The table lists the Grüneisen parameter, shear modulus and minimum optical phonon frequency of 9 crystals of space group P-3m1, calculated with PBEsol in VASP 6.6.1.

```json
[
  {"crystal": "Ca3Bi2", "Grüneisen parameter at 300 K": 1.538, "shear modulus (GPa)": 14.4, "min. optical phonon at Γ (cm⁻¹)": 60.7},
  {"crystal": "BaMg2Bi2", "Grüneisen parameter at 300 K": 1.274, "shear modulus (GPa)": 22.5, "min. optical phonon at Γ (cm⁻¹)": 50.8},
  {"crystal": "Cd3Pd2", "Grüneisen parameter at 300 K": 1.981, "shear modulus (GPa)": 24.4, "min. optical phonon at Γ (cm⁻¹)": 83.5},
  {"crystal": "CdPb2S3", "Grüneisen parameter at 300 K": 2.188, "shear modulus (GPa)": 26.5, "min. optical phonon at Γ (cm⁻¹)": 49.5},
  {"crystal": "BaMg2As2", "Grüneisen parameter at 300 K": 1.268, "shear modulus (GPa)": 35.0, "min. optical phonon at Γ (cm⁻¹)": 91.9},
  {"crystal": "SrCd2P2", "Grüneisen parameter at 300 K": 1.437, "shear modulus (GPa)": 37.6, "min. optical phonon at Γ (cm⁻¹)": 71.9},
  {"crystal": "Al3Pt2", "Grüneisen parameter at 300 K": 1.902, "shear modulus (GPa)": 82.1, "min. optical phonon at Γ (cm⁻¹)": 110.8},
  {"crystal": "YSc2N3", "Grüneisen parameter at 300 K": 1.817, "shear modulus (GPa)": 146.2, "min. optical phonon at Γ (cm⁻¹)": 152.2},
  {"crystal": "HfTaN2", "Grüneisen parameter at 300 K": 1.958, "shear modulus (GPa)": 208.6, "min. optical phonon at Γ (cm⁻¹)": 124.3}
]
```

Among these crystals, the shear modulus is highest for HfTaN2, at 208.6 GPa, and lowest for Ca3Bi2, at 14.4 GPa. In general, the minimum optical phonon frequency is higher where the shear modulus is higher. CdPb2S3 does not follow this tendency: its shear modulus is higher than that of Ca3Bi2 (26.5 GPa compared with 14.4 GPa), yet its minimum optical phonon frequency is lower (49.5 cm⁻¹ compared with 60.7 cm⁻¹).